All entries in the table come from PBEsol calculations in the unnamed code and give the electron affinity, minimum direct gap, ionisation energy and surface energy of 16 films that contain silicon.

```
crystal         crystal structure    film  electron affinity (eV)  minimum direct gap (eV)  ionisation energy (eV)  surface energy (J/m²)
MgSiN2(11-20)                P3m1   9.3 Å                     3.0                      1.7                     4.7                   0.94
Sr2HfSiO6(110)              Fm-3m   5.5 Å                     3.2                      1.6                     4.8                   2.27
HfSiO4(110)              I4_1/amd   7.0 Å                     3.6                      4.3                     7.9                   1.37
Cu2SiS3(100)               Cmc2_1  16.2 Å                     3.7                      1.7                     5.1                   0.26
Si2N2O(010)                Cmc2_1   5.5 Å                     3.8                      2.8                     6.4                   2.16
Si3N4(0001)                P6_3/m   5.8 Å                     3.9                      2.3                     6.2                   2.79
TiPdSi(110)          half-Heusler  10.3 Å                     4.1                      0.2                     4.2                   2.23
SiGeO4(110)                C222_1  15.0 Å                     4.1                      4.3                     8.3                   0.95
ZnSiO3(11-20)                 R-3   7.1 Å                     4.2                      3.0                     7.1                   1.22
CdSiN2(010)                Pna2_1  10.0 Å                     4.2                      1.8                     5.7                   1.88
SiO2(001)                P4_12_12  21.1 Å                     4.2                      3.9                     8.1                   2.05
CdSiP2(110)                 I-42d  18.0 Å                     4.4                      1.2                     5.5                   0.81
Mg2SiSnN4(100)                I-4  11.8 Å                     5.1                      0.2                     5.3                   2.89
Rb2SiI5Br(100)               I4mm  11.8 Å                     5.2                      0.4                     5.6                   0.09
CdAg2SiS4(100)              I-42m   8.3 Å                     5.4                      0.7                     5.8                   0.76
SnSiO4(100)               P-42_1m   8.9 Å                     5.7                      1.9                     7.6                   1.05
```

For the 7 crystals that contain oxygen, the mean minimum direct gap comes to 3.1 eV. The other crystals average 1.1 eV. Crystals with a larger minimum direct gap tend to have a higher ionisation energy as well. The trend does not hold for MgSiN2(11-20) and Rb2SiI5Br(100), among others: MgSiN2(11-20) has the larger minimum direct gap of the two (1.7 eV against 0.4 eV) but a lower ionisation energy (4.7 eV against 5.6 eV).